Using LDA in CP2K, we calculated the maximum zone-centre phonon frequency without LO shift, density and mean nearest-neighbour distance of 16 crystals of space group P4/mmm, and the results are collected in the table below. The mean atomic mass is given by the formula of each crystal, not by the calculations.

```
crystal   max. phonon at Γ, no LO shift (cm⁻¹)  density (g/cm³)  mean nearest-neighbour distance (Å)  mean atomic mass (u)
Pb2TeS                                   95.08            8.367                                3.052                 143.5
InSnTe2                                 106.49            6.848                                3.090                 122.2
Ge2SeS                                  136.47            5.368                                2.706                  64.1
HgGeTeSe                                141.39            8.253                                2.872                 119.9
AlSb                                    154.12            5.728                                3.042                  74.4
GaInSe2                                 168.51            6.479                                2.797                  85.6
TeSe3                                   172.93            6.319                                2.865                  91.1
Cd2TeS                                  174.62            6.860                                2.854                  96.1
Zn2TeS                                  197.33            6.316                                2.672                  72.6
RbZn4As3                                234.02            5.651                                2.620                  71.5
Al2SbAs                                 272.73            5.117                                2.723                  62.7
TiAl                                    318.35            4.090                                2.756                  37.4
YScP2                                   348.46            4.143                                2.694                  49.0
ScGaN2                                  568.20            5.797                                2.164                  35.7
TiVCN                                   662.15            5.834                                2.054                  31.2
AlCuO2                                  849.80            5.090                                1.931                  30.6
```

The mean nearest-neighbour distance spans the range from 1.931 Å for AlCuO2 to 3.090 Å for InSnTe2. On the whole, crystals with a higher mean atomic mass also have a larger mean nearest-neighbour distance, though the rule is not strict. The comparison of Zn2TeS with TiAl goes against the trend. With 72.6 u to 37.4 u, Zn2TeS has the higher mean atomic mass, but with 2.672 Å to 2.756 Å, its mean nearest-neighbour distance is the smaller of the two.